Listed below are the volume per atom, density and density of states near the Fermi level of 13 crystals that contain calcium, as calculated using PBEsol and the Quantum ESPRESSO 7.5 code.

| crystal | volume per atom (Å³) | density (g/cm³) | DOS within 0.2 eV of the Fermi level (states/eV per atom) |
|---|---|---|---|
| CaCuH3 (cubic perovskite) | 9.03 | 3.92 | 0.041 |
| SrCaMn2O5 (Pmmm) | 11.77 | 4.98 | 0.122 |
| CaHfAs2 (R-3m) | 22.00 | 6.95 | 0.159 |
| Ca2TiTaO6 (I4/m) | 11.61 | 5.79 | 0.243 |
| BaCaNb2O6 (P4/mmm) | 13.06 | 5.84 | 0.245 |
| CaAu2Si2 (I4/mmm) | 18.50 | 8.80 | 0.277 |
| CaPt6B2 (P6/mmm) | 16.05 | 14.17 | 0.288 |
| CaGe2 (Cmmm) | 22.52 | 4.56 | 0.401 |
| CaFe2As2 (I4/mmm) | 15.82 | 6.33 | 0.488 |
| CaSn (Cmcm) | 29.37 | 4.49 | 0.508 |
| CaCd (CsCl type) | 26.78 | 4.73 | 0.636 |
| CaReBiSb (I4/mmm) | 23.82 | 9.71 | 0.710 |
| Ca3La3Sn2 (Pmmm) | 30.61 | 5.25 | 0.988 |

Of all entries, Ca3La3Sn2 shows the largest volume per atom, 30.61 Å³, and CaCuH3 the smallest, 9.03 Å³. For most of the crystals, a higher density of states near the Fermi level goes together with a larger volume per atom. An exception is CaFe2As2: its density of states near the Fermi level (0.488 states/eV per atom) is higher than that of CaHfAs2 (0.159 states/eV per atom), yet its volume per atom (15.82 Å³) is smaller than that of CaHfAs2 (22.00 Å³).